Results for films that contain silicon: band gap and ionisation energy

This table contains calculated values of band gap and ionisation energy for 6 films that contain silicon. The calculations used rev-vdW-DF2 and were carried out in VASP 6.6.1. Structures used in these calculations had been relaxed with PBEsol.

```
crystal         crystal structure              film  band gap (eV)  ionisation energy (eV)
LiSiNO(100)                Pca2_1             5.2 Å          3.389                    6.05
SiC(10-10)                 P6_3mc  10.7 Å, H-capped          2.601                    5.21
Si2GeN4(010)               P2_1/m             5.9 Å          1.628                    6.40
Si3Ge(11-20)                  R3m   7.8 Å, H-capped          1.208                    4.85
Si2GeC(11-20)                P3m1             7.0 Å          0.323                    4.88
SnGeSiC(11-20)               P3m1             7.4 Å          0.254                    4.72
```

Band gap ranges from 0.254 eV for SnGeSiC(11-20) to 3.389 eV for LiSiNO(100). On the whole, ionisation energy follows band gap. Entries with a larger band gap mostly show a higher ionisation energy. Compare LiSiNO(100) (band gap 3.389 eV, ionisation energy 6.05 eV) with Si2GeN4(010) (band gap 1.628 eV, ionisation energy 6.40 eV). Here the crystal with the larger band gap has the lower ionisation energy.